Ran 11 crystals of space group Cm in MACE 0.3.16 with MACE-MPA-0+D3(BJ). The table lists the resulting Debye temperature and Young's modulus.

```
crystal	elastic Debye temperature (K)	Young's modulus (GPa)
Al4Ga4PN7	614.55	204.2
AlGa3O6	580.47	199.9
Zr5HfN6O3	475.38	199.8
LuAl3O6	562.79	197.1
Ba2SrTi3O9	492.91	173.3
LuGa3O6	424.39	149.7
TaNb3N4O4	427.81	148.8
Y2SiGeO7	473.43	131.6
Mg3Zn2CdO6	401.42	95.8
GaAlSb2	249.76	67.8
MgZnCd2Te4	162.23	33.8
```

Where the Debye temperature is higher, the Young's modulus is mostly higher as well. One case that does not fit: Y2SiGeO7 against LuGa3O6. The Debye temperature of Y2SiGeO7 is higher (473.43 K against 424.39 K). Its Young's modulus is lower (131.6 GPa against 149.7 GPa).